For 9 crystals that contain cadmium I calculated the density and band gap with PBEsol, using VASP 6.6.1. The results are in the table.

\begin{tabular}{lrrr}
\hline
crystal & structure & density (g/cm³) & band gap (eV) \\
\hline
Sc4ZnCdSe8 & C2 & 4.2 & 1.826 \\
HfVCd & I4mm & 10.5 & 0.000 \\
MgZn6CdO8 & Cm & 5.5 & 0.755 \\
CdSn2O3 & P2\_1/m & 6.3 & 0.000 \\
CaMg2CdSe4 & Cm & 3.7 & 1.889 \\
Na2CdSe2 & Ibam & 4.1 & 1.264 \\
ZnCd5Bi2P2 & Cmmm & 6.8 & 0.000 \\
CdHg2Se3 & Imm2 & 7.2 & 0.000 \\
Cd3HgSe4 & P3m1 & 6.2 & 0.000 \\
\hline
\end{tabular}

The band gap and the density tended to move in opposite directions: where the band gap was larger, the density was mostly lower. One exception was Sc4ZnCdSe8: its band gap was larger than that of Na2CdSe2 (1.826 eV against 1.264 eV), yet its density was higher (4.2 g/cm³ against 4.1 g/cm³). In terms of density, HfVCd was at the top with 10.5 g/cm³ and CaMg2CdSe4 at the bottom with 3.7 g/cm³. Taking only the 5 crystals that contain selenium, I got a mean density of 5.1 g/cm³. The others gave a mean of 7.3 g/cm³.